So far, 10 films with (100) faces have been calculated with vdW-DF-cx in SIESTA, and their density of states near the Fermi level and work function are listed in the table. The crystal structures used here had been relaxed beforehand with PBE.

```
crystal       crystal structure    film  DOS within 0.2 eV of the Fermi level (states/eV per atom)  work function (eV)
CrO2(100)              P4_2/mnm   4.4 Å                                                      0.356                5.77
Al4CuIr(100)               I422   9.1 Å                                                      0.377                4.14
In4CuAg(100)               I422   6.9 Å                                                      0.436                3.93
HfWO4(100)                I-4m2   8.1 Å                                                      0.478                3.41
CoAuSi2(100)             Pmn2_1   5.3 Å                                                      0.496                4.54
TaNbTeC(100)               Imm2   8.0 Å                                                      0.526                4.23
Sr4PdPb(100)             Pmn2_1  10.7 Å                                                      0.608                1.35
Al4RuMo(100)               Cmmm   6.8 Å                                                      0.752                4.24
WMo(100)                   Cmmm   7.9 Å                                                      1.309                3.53
NiPd(100)                  Pmmn   8.1 Å                                                      1.829                4.48
```

Here, density of states near the Fermi level seems unrelated to work function. For density of states near the Fermi level, the range runs from 0.356 states/eV per atom for CrO2(100) up to 1.829 states/eV per atom for NiPd(100).